Calculations with PBEsol in Quantum ESPRESSO 7.5 gave the distance to the site's neighbours and change in volume per atom listed here. The table holds 19 point defects in crystals that contain indium.

\begin{tabular}{lrrrr}
\hline
crystal & crystal structure & defect & mean distance to neighbours (Å) & change in volume (\%) \\
\hline
GaIn2AsP2 & P3m1 & 25\% Te & 2.760 & 8.86 \\
Ga4In3As5P2 & R3m & 20\% Te & 2.761 & 5.45 \\
In5Sb2As3 & R3m & 20\% Pb & 2.758 & 4.16 \\
Al2GaIn3N6 & P3m1 & As-doped, cell of 36 atoms & 2.424 & 3.82 \\
AlIn2N3 & P-3m1 & 25\% Sn & 2.312 & 2.85 \\
YSc2InN4 & Pmm2 & 25\% C, +2\% biaxial strain in the (001) plane & 2.365 & 1.75 \\
In2AsP & P-4m2 & 6.25\% Pb & 2.729 & 1.56 \\
GaIn6BN8 & P-42m & 16.7\% Sn & 2.079 & 0.91 \\
AlIn5N6 & P3m1 & O-doped, cell of 36 atoms & 2.202 & 0.55 \\
Ga5InN6 & R3 & 20\% Zn & 1.993 & 0.46 \\
GaIn5As2N4 & P31m & Se-doped, cell of 36 atoms & 2.618 & 0.42 \\
AlGaInAs3 & P3m1 & Si-doped, cell of 24 atoms & 2.433 & 0.23 \\
InBi & P4/nmm & 6.25\% Sn & 3.147 & -0.84 \\
Ga2In5N7 & R3m & 6.67\% Ge & 1.904 & -1.09 \\
In6As5N & P31m & Ga-doped, cell of 36 atoms & 1.970 & -1.29 \\
ScInSe3 & P6\_3/mmc & 16.7\% Cl & 2.463 & -2.00 \\
In2TeSe & R-3m & 25\% P & 2.805 & -2.58 \\
YScInN3 & Imm2 & Ti-doped, cell of 30 atoms & 2.186 & -2.68 \\
InTe & I4/mcm & 25\% Zn & 2.686 & -8.70 \\
\hline
\end{tabular}

Sorting by distance to the site's neighbours gives no clear order in change in volume per atom. The two look unrelated in this set. 3 crystals here contain phosphorus. Their mean change in volume per atom is 5.29 %. For the others, it is -0.25 %. Compare In2AsP with 6.25% Pb and InTe with 25% Zn. The distance to the site's neighbours is almost equal (2.729 Å, 2.686 Å). The change in volume per atom is not (1.56 %, -8.70 %).